## Calculated values: maximum atomic spin moment and maximum gap near the Fermi level of point defects in crystals that contain nitrogen

For 8 point defects in crystals that contain nitrogen, the table gives the maximum atomic spin moment and maximum gap near the Fermi level as calculated with AM05 in VASP 6.6.1. All crystal structures were relaxed beforehand with PBEsol.

| crystal | crystal structure | defect | max. spin moment of an atom (μB) | max. gap near the Fermi level (eV) |
|---|---|---|---|---|
| NaScNCl | R3m | Sc-on-Na antisite, cell of 52 atoms | 0.5 | 2.953 |
| Si3N4 | P6_3/m | Sb-doped, cell of 42 atoms | 0.2 | 1.895 |
| Si2GeN4 | P2_1/m | N interstitial, cell of 29 atoms | 0.5 | 2.052 |
| Si3Ge3N8 | R3 | C-doped, cell of 28 atoms | 0.3 | 1.574 |
| AlN | wurtzite | N vacancy, +1% biaxial strain in the (0001) plane, cell of 35 atoms | 0.0 | 2.736 |
| Ge2N2O | Cmc2_1 | P-doped, cell of 30 atoms | 0.4 | 1.272 |
| Mg3NF3 | Pm-3m | N interstitial, cell of 29 atoms | 0.3 | 2.035 |
| Ge2SiN4 | Pm | 12.5% O | 0.3 | 1.693 |

The maximum gap near the Fermi level is largest for the Sc-on-Na antisite in NaScNCl (2.953 eV) and smallest for P-doped Ge2N2O (1.272 eV). The data show no clear connection between the maximum atomic spin moment and the maximum gap near the Fermi level.